## Computed Fermi velocity, volume per atom and density of states near the Fermi level for crystals with the Heusler structure that contain silicon

For 15 crystals with the Heusler structure that contain silicon, the Fermi velocity, volume per atom and density of states near the Fermi level were calculated with r2SCAN in VASP. The results are given in the following table. The mean atomic mass is not a calculated result. It follows directly from the chemical formula.

\begin{tabular}{lrrrr}
\hline
crystal & mean atomic mass (u) & mean Fermi velocity (×10⁵ m/s) & volume per atom (Å³) & DOS within 0.2 eV of the Fermi level (states/eV per atom) \\
\hline
MnAg2Si & 74.69 & 8.255 & 16.1 & 0.243 \\
Zn2FeSi & 53.67 & 4.659 & 13.5 & 0.574 \\
MgIr2Si & 109.21 & 3.593 & 13.4 & 0.319 \\
RuWSi2 & 85.27 & 4.850 & 13.2 & 0.806 \\
Ru2SiGe & 75.71 & 9.131 & 13.1 & 0.173 \\
BePt2Si & 106.81 & 8.186 & 12.8 & 0.402 \\
FeRu2Si & 71.52 & 4.141 & 12.7 & 0.453 \\
Ni2AuSi & 85.61 & 6.989 & 12.5 & 0.481 \\
Ni2SiGe & 54.53 & 6.625 & 11.8 & 0.368 \\
Ni2OsSi & 83.93 & 2.253 & 11.7 & 0.904 \\
LiCu2Si & 40.53 & 11.010 & 11.6 & 0.215 \\
FeNi2Si & 50.33 & 4.675 & 11.0 & 0.543 \\
MnCo2Si & 50.22 & 5.844 & 10.9 & 0.274 \\
Ni2CuSi & 52.25 & 6.348 & 10.8 & 0.494 \\
LiNi2Si & 38.10 & 5.210 & 10.4 & 0.565 \\
\hline
\end{tabular}

Of the crystals in the table, LiCu2Si has the highest Fermi velocity, at 11.010 ×10⁵ m/s, and Ni2OsSi has the lowest, at 2.253 ×10⁵ m/s. As a rule, though not without exceptions, the crystals with the higher density of states near the Fermi level are those with the lower Fermi velocity. The tendency is not followed by Ni2CuSi and MgIr2Si. Here Ni2CuSi has the higher density of states near the Fermi level, 0.494 states/eV per atom compared with 0.319 states/eV per atom, while its Fermi velocity of 6.348 ×10⁵ m/s is higher than the value of 3.593 ×10⁵ m/s for MgIr2Si. Separating the 3 crystals that contain iron from the rest gives mean Fermi velocities of 4.492 ×10⁵ m/s and 6.524 ×10⁵ m/s, respectively.